**The calculated defect formation energy and outward shift of the neighbours of a set of barium vacancies**

Here are 8 barium vacancies, each with its defect formation energy and outward shift of the neighbours as calculated using PBEsol in VASP.

```
crystal,crystal structure,defect,defect formation energy (eV),mean outward shift of neighbours (Å)
Ba2LaCu3O6,P4/mmm,"Ba vacancy, cell of 23 atoms",6.971,0.012
Ba3ZrTi2O9,Amm2,"Ba vacancy (site 1 of 2), cell of 29 atoms",9.001,0.064
Ba3Zr2O7,I4/mmm,"Ba vacancy (9-fold site), cell of 23 atoms",8.627,0.063
BaCl2,Pnma,"Ba vacancy, cell of 23 atoms",0.933,-0.036
BaS3,P-42_1m,"Ba vacancy, cell of 31 atoms",1.566,0.024
BaRh2AsP,I4mm,"Ba vacancy, cell of 24 atoms",2.523,-0.026
Ba2CdWO6,Fm-3m,"Ba vacancy, cell of 29 atoms",8.852,0.088
BaSn3,P6_3/mmc,"Ba vacancy, cell of 23 atoms",0.738,-0.114
```

The outward shift of the neighbours spans the range from -0.114 Å for the Ba vacancy in BaSn3 to 0.088 Å for the Ba vacancy in Ba2CdWO6. As a loose trend, the outward shift of the neighbours is larger in those crystals whose defect formation energy is higher. One pair that breaks the pattern is the Ba vacancy in Ba2LaCu3O6 and the Ba vacancy in BaS3. Although the Ba vacancy in Ba2LaCu3O6 has a higher defect formation energy (6.971 eV, compared with 1.566 eV for the Ba vacancy in BaS3), its outward shift of the neighbours is smaller (0.012 Å, compared with 0.024 Å). If the table is split in two, the 4 crystals that contain oxygen average 0.057 Å in outward shift of the neighbours, while the remaining ones average -0.038 Å.